Change in volume per atom and distance to the site's neighbours of point defects in crystals that contain copper: calculated values

The table below gives the change in volume per atom and distance to the site's neighbours of 13 point defects in crystals that contain copper, calculated with PET-OMat-S in UPET.

| crystal | crystal structure | defect | change in volume (%) | mean distance to neighbours (Å) |
|---|---|---|---|---|
| CuAsS | Pnma | 12.5% P | −1.313 | 2.3203 |
| NbFeCo3Cu3 | P-4m2 | 16.7% Zn | 2.504 | 2.6540 |
| GaCuS2 | Cm | P-doped, −1% biaxial strain in the (10-10) plane, cell of 32 atoms | −0.043 | 2.2332 |
| MgCuSb | half-Heusler | 12.5% Ag | −0.146 | 2.7073 |
| CuBC4N4 | P-43m | Se-doped, cell of 40 atoms | 3.744 | 1.6530 |
| Co7Cu3 | Amm2 | 7.14% Ni | −0.026 | 2.5146 |
| Ti3Al2Cu2 | I4mm | 10% Pt | 0.558 | 2.7525 |
| MgTiCu2 | P4/mmm | 12.5% Ta | 0.154 | 2.6576 |
| Co3Ni4Cu3 | P3m1 | 11.1% Fe | 0.251 | 2.4858 |
| Ni2Cu3 | R-3m | 12.5% Pt | 2.689 | 2.5624 |
| CuPd | CsCl type | Cd-doped, cell of 32 atoms | 1.876 | 2.6971 |
| ZnCu2SiS4 | Pmn2_1 | Se-doped, cell of 32 atoms | 1.095 | 2.4014 |
| Al2Cu | antifluorite | 6.25% Ge | 0.211 | 2.5007 |

The distance to the site's neighbours does not follow the change in volume per atom in any clear way here. Of the crystals in the table, 3 contain sulfur. Their mean change in volume per atom is −0.087 %, while that of the others is 1.181 %.